Interlayer binding energy and band gap calculated for sheets that contain tellurium

The table below lists the interlayer binding energy and band gap of 11 sheets that contain tellurium. All values were calculated with PBE+D3(BJ) in VASP.

```json
[
  {"crystal": "Ga2TeSe", "form": "parallel, Se over Te", "binding energy of the two layers (J/m²)": 0.19, "band gap (eV)": 0.88},
  {"crystal": "BiAsTeSe2", "form": "parallel, Te over Se", "binding energy of the two layers (J/m²)": 0.25, "band gap (eV)": 0.43},
  {"crystal": "GaInTeS", "form": "turned 180°, S over a hollow", "binding energy of the two layers (J/m²)": 0.30, "band gap (eV)": 0.96},
  {"crystal": "GaInTeSe", "form": "turned 180°, Te over a hollow", "binding energy of the two layers (J/m²)": 0.31, "band gap (eV)": 0.96},
  {"crystal": "VTe2", "form": "turned 180°, Te over Te", "binding energy of the two layers (J/m²)": 0.37, "band gap (eV)": 0.00},
  {"crystal": "Bi2Te2Se", "form": "parallel, Te over Bi", "binding energy of the two layers (J/m²)": 0.37, "band gap (eV)": 0.62},
  {"crystal": "InBiTe2Se", "form": "turned 180°, Te over Se", "binding energy of the two layers (J/m²)": 0.39, "band gap (eV)": 0.36},
  {"crystal": "NbTeSe", "form": "parallel, Se over Te", "binding energy of the two layers (J/m²)": 0.40, "band gap (eV)": 0.00},
  {"crystal": "Sb2TeSeS", "form": "parallel, Te over Se", "binding energy of the two layers (J/m²)": 0.41, "band gap (eV)": 0.32},
  {"crystal": "Sb2Te2Se", "form": "parallel, Te over Te", "binding energy of the two layers (J/m²)": 0.45, "band gap (eV)": 0.36},
  {"crystal": "TaTeS", "form": "parallel, S over Ta", "binding energy of the two layers (J/m²)": 0.60, "band gap (eV)": 0.00}
]
```

A larger band gap mostly goes with a lower interlayer binding energy in this table, but not in every case. The trend does not hold everywhere. Compared with VTe2, Sb2Te2Se has a larger band gap (0.36 eV against 0.00 eV), but its interlayer binding energy is higher (0.45 J/m² against 0.37 J/m²). Another exception is seen when GaInTeSe is compared with BiAsTeSe2. Although the band gap of GaInTeSe is larger (0.96 eV versus 0.43 eV), the interlayer binding energy of GaInTeSe is higher, with 0.31 J/m² against 0.25 J/m². A mean band gap of 0.93 eV is found for the 3 crystals that contain gallium, and one of 0.26 eV for all the others.